## Table of mean nearest-neighbour distance, density of states near the Fermi level and layer spacing: sheets that contain tellurium

For 8 sheets that contain tellurium I calculated the mean nearest-neighbour distance, density of states near the Fermi level and layer spacing with rVV10, using the unnamed plane-wave code. The results are in the table.

| crystal | form | mean nearest-neighbour distance (Å) | DOS within 0.2 eV of the Fermi level (states/eV per atom) | layer spacing (Å) |
|---|---|---|---|---|
| B2TeC | 2 layers | 1.8013 | 0.3 | 6.2025 |
| Ti2Te2C | 2 layers | 2.4005 | 1.0 | 6.6371 |
| Zr2Te3Se | 2 layers | 2.8447 | 0.2 | 6.7109 |
| Hf2Te3S | 3 layers | 2.7269 | 0.2 | 6.9573 |
| GePbTeSe2 | parallel, Se over Te | 2.8322 | 0.7 | 9.9901 |
| SnPbTeSe2 | 2 layers | 2.8959 | 0.4 | 10.0177 |
| MgSiTe3 | 2 layers | 2.8231 | 0.5 | 10.3597 |
| Ta5Te2 | 2 layers | 2.9100 | 0.7 | 12.7192 |

- Ta5Te2 has the largest mean nearest-neighbour distance in the table, 2.9100 Å, and B2TeC has the smallest mean nearest-neighbour distance, 1.8013 Å.
- On the whole, the mean nearest-neighbour distance is larger where the layer spacing is larger.
- I note MgSiTe3 against Zr2Te3Se as an exception: the layer spacing is 10.3597 Å vs. 6.7109 Å, so the layer spacing of MgSiTe3 is larger, while its mean nearest-neighbour distance, 2.8231 Å, is smaller than the 2.8447 Å I get for Zr2Te3Se.